A data brief on crystals that contain tellurium: Young's modulus and effective hole mass

We calculated the Young's modulus and effective hole mass of 8 crystals that contain tellurium with PBEsol, using the unnamed code. The results are summarized in the table. The column for mean atomic mass needs no calculation, since the formula determines it.

```
crystal           mean atomic mass (u)  Young's modulus (GPa)  hole mass (mₑ)
Zn4TeSe2S (Cm)                      72                  74.06             0.2
Mg2ZnCdTe4 (Pm)                     92                  36.88             0.4
Mg3Te2Se (Immm)                     68                  87.38             0.5
CaIn2Te4 (I-4)                     111                  16.23             1.0
Ge3TeSeS (Cm)                       76                  77.60             0.1
ZnCd2Te3 (C2)                      112                  44.78             0.2
Mg2ZnHgTeS3 (Cm)                    67                  49.77             0.4
Zn2TeSe (P3m1)                      84                  65.81             0.2
```

The Young's modulus ranges from 16.23 GPa for CaIn2Te4 to 87.38 GPa for Mg3Te2Se. Crystals with a higher mean atomic mass tend to have a lower Young's modulus. The trend does not hold for Ge3TeSeS and Mg2ZnHgTeS3. Although Ge3TeSeS has a higher mean atomic mass (76 u versus 67 u), its Young's modulus is higher, at 77.60 GPa compared with 49.77 GPa. The mean Young's modulus is 76.21 GPa among the 4 crystals that contain selenium and 36.91 GPa among those that do not.